For 9 point defects in crystals that contain iron the table gives distance to the site's neighbours and change in volume per atom, each value calculated at the PET-OMat-S level with UPET.

```
crystal   crystal structure                      defect  mean distance to neighbours (Å)  change in volume (%)
Fe2CoNi              P4/mmm                    16.7% Mn                             2.47                  −1.5
MnFe5                 P-3m1                      20% Cr                             2.46                   0.9
LaFeNi4               P-6m2                    12.5% Co                             2.45                   0.1
Fe                      bcc                    3.12% Ni                             2.47                   0.4
FeCo6Pt7             P4/mmm                    14.3% Pb                             2.86                   4.9
TiFeH2                 Cmmm                      25% Al                             2.10                   5.7
FeNi                 P4/mmm  Pt-doped, cell of 32 atoms                             2.56                   1.5
Fe3Ni2               P4/mmm                    8.33% Co                             2.50                  −0.3
FeGe2                I4/mcm  Sb-doped, cell of 24 atoms                             2.98                   2.3
```

Sorting by change in volume per atom leaves the distances to the site's neighbours scattered, so for this set there is no clear link between them. TiFeH2 with 25% Al comes out with the largest change in volume per atom in the table, 5.7 %, while Fe2CoNi with 16.7% Mn has the smallest, −1.5 %. Of the crystals here, 4 contain nickel. Their mean change in volume per atom is 0.0 %, against 2.8 % for the others.